For 18 crystals of space group P3m1 that contain nitrogen, the table gives band gaps as calculated with G0W0@PBEsol in VASP 6.6.1. Relaxation of the structures was done separately, with PBEsol. The mean atomic mass needs no calculation beyond the formula.

```
crystal    mean atomic mass (u)  band gap (eV)
GaInN2                    53.14           1.00
YScAlN3                   33.81           1.09
ScIn2BN4                  42.68           1.26
YScIn2N4                  52.44           1.29
ScAlIn2N4                 44.70           1.73
AlBPN                     20.69           2.09
Al2GaInN4                 36.82           2.33
Sc2InN3                   41.13           2.42
Al3InN4                   31.47           2.60
YAlN2                     35.98           2.73
ScAl2InN4                 33.72           2.79
ScBN2                     20.95           2.95
ScGaN2                    35.67           3.13
YAl2N3                    30.82           3.16
Sc2AlGaN4                 30.33           3.85
ScAl2N3                   23.49           4.17
ScAlN2                    24.99           4.28
AlBN2                     16.45           5.61
```

A larger band gap tends to go with a lower mean atomic mass. Against this tendency, ScGaN2 has a larger band gap than AlBPN (3.13 eV against 2.09 eV) and yet a higher mean atomic mass (35.67 u against 20.69 u). Sc2InN3 and YScAlN3 also run against the tendency, since the band gap is larger for Sc2InN3 (2.42 eV against 1.09 eV) but the mean atomic mass of Sc2InN3 (41.13 u) is higher than that of YScAlN3 (33.81 u). In the series ScBN2 2.95 eV, ScAlN2 4.28 eV, ScGaN2 3.13 eV, one element moves down its group, but the band gap does not change in one direction throughout. At 5.61 eV, the band gap of AlBN2 is the largest in the table. At 1.00 eV, that of GaInN2 is the smallest. Averaged over the 8 crystals that contain indium, the band gap is 1.93 eV, against 3.31 eV for the others.